For 14 films that contain zinc, the minimum direct gap, electron affinity and ionisation energy were calculated with HSE06, using VASP. The results are given in the following table. The crystal structures had been relaxed beforehand with PBEsol.

```json
[
  {"crystal": "KZnP(11-20)", "crystal structure": "–", "film": "8 Å, K at the surface", "minimum direct gap (eV)": 2.18, "electron affinity (eV)": 2.085, "ionisation energy (eV)": 4.3},
  {"crystal": "MgZnO2(100)", "crystal structure": "Pmmn", "film": "9.0 Å", "minimum direct gap (eV)": 2.42, "electron affinity (eV)": 3.451, "ionisation energy (eV)": 5.9},
  {"crystal": "ZnHgTeSe(11-20)", "crystal structure": "P3m1", "film": "8.6 Å", "minimum direct gap (eV)": 1.92, "electron affinity (eV)": 4.014, "ionisation energy (eV)": 5.9},
  {"crystal": "Mg2Zn2Se3O(11-20)", "crystal structure": "–", "film": "8 Å, O at the surface", "minimum direct gap (eV)": 2.74, "electron affinity (eV)": 3.297, "ionisation energy (eV)": 6.0},
  {"crystal": "ZnCdHgSe3(11-20)", "crystal structure": "P3m1", "film": "10.5 Å", "minimum direct gap (eV)": 1.87, "electron affinity (eV)": 4.218, "ionisation energy (eV)": 6.1},
  {"crystal": "ZnCdSe2(010)", "crystal structure": "Cm", "film": "8.3 Å", "minimum direct gap (eV)": 2.77, "electron affinity (eV)": 3.619, "ionisation energy (eV)": 6.4},
  {"crystal": "MgZnSe2(11-20)", "crystal structure": "P3m1", "film": "6.1 Å", "minimum direct gap (eV)": 3.53, "electron affinity (eV)": 3.060, "ionisation energy (eV)": 6.6},
  {"crystal": "Zn3CdHgS5(11-20)", "crystal structure": "R3m", "film": "7.8 Å", "minimum direct gap (eV)": 2.72, "electron affinity (eV)": 3.884, "ionisation energy (eV)": 6.6},
  {"crystal": "Mg2ZnO3(10-10)", "crystal structure": "P-3m1", "film": "5.2 Å", "minimum direct gap (eV)": 2.72, "electron affinity (eV)": 3.894, "ionisation energy (eV)": 6.6},
  {"crystal": "Zn3Cd2Se2S3(11-20)", "crystal structure": "R3m", "film": "4.0 Å", "minimum direct gap (eV)": 3.49, "electron affinity (eV)": 3.139, "ionisation energy (eV)": 6.6},
  {"crystal": "MgZnCd2S4(11-20)", "crystal structure": "P3m1", "film": "10.0 Å", "minimum direct gap (eV)": 3.20, "electron affinity (eV)": 3.485, "ionisation energy (eV)": 6.7},
  {"crystal": "ZnGeN2(010)", "crystal structure": "Pna2_1", "film": "12.8 Å", "minimum direct gap (eV)": 2.93, "electron affinity (eV)": 3.912, "ionisation energy (eV)": 6.8},
  {"crystal": "ZnS(11-20)", "crystal structure": "R3m", "film": "7.6 Å", "minimum direct gap (eV)": 3.92, "electron affinity (eV)": 2.960, "ionisation energy (eV)": 6.9},
  {"crystal": "ZnBe3Se2S2(11-20)", "crystal structure": "R3m", "film": "3.6 Å", "minimum direct gap (eV)": 4.88, "electron affinity (eV)": 2.334, "ionisation energy (eV)": 7.1}
]
```

- Of the crystals in the table, ZnBe3Se2S2(11-20) had the largest minimum direct gap, at 4.88 eV, and ZnCdHgSe3(11-20) the smallest, at 1.87 eV.
- In most cases, a larger minimum direct gap was accompanied by a higher ionisation energy.
- This did not hold for MgZnSe2(11-20) and ZnGeN2(010). The minimum direct gap of MgZnSe2(11-20), 3.53 eV, exceeded that of ZnGeN2(010), 2.93 eV, but the ionisation energy of MgZnSe2(11-20) was lower, at 6.6 eV against 6.8 eV.
- Among the crystals in the table, 5 contain sulfur. Their mean minimum direct gap was 3.64 eV, while that of the others was 2.56 eV.